The table below lists the electronic permittivity and Young's modulus of 12 crystals of space group P3m1 that contain sulfur, calculated with PBEsol in the unnamed plane-wave code.

```
crystal      electronic relative permittivity  Young's modulus (GPa)
Mg3TeSeS                                 4.98                  37.53
Zn5CdSe2S4                               6.58                  74.74
Zn8Se3S5                                 6.55                  83.92
ScAgS2                                   8.92                  59.61
Mg2ZnCdS4                                5.07                  52.85
Zn2BeSe2S                                6.58                  87.51
Zn3CdSeS3                                6.48                  72.13
MgZn5Se2S4                               6.11                  73.19
La2HSeSF                                 7.11                 126.52
AlAgS2                                   8.08                  94.24
Zn4SeS3                                  6.37                  85.76
Mg3Zn3Se2S4                              5.39                  59.35
```

Of all entries, La2HSeSF had the highest Young's modulus (126.52 GPa) and Mg3TeSeS the lowest (37.53 GPa). Crystals with a higher electronic permittivity generally had a higher Young's modulus as well.

ScAgS2 and Zn4SeS3 went against this trend. ScAgS2 had the higher electronic permittivity of the two (8.92 against 6.37), yet its Young's modulus was lower: 59.61 GPa against 85.76 GPa. The mean Young's modulus was 55.73 GPa among the 4 crystals that contain magnesium and 85.55 GPa among the rest.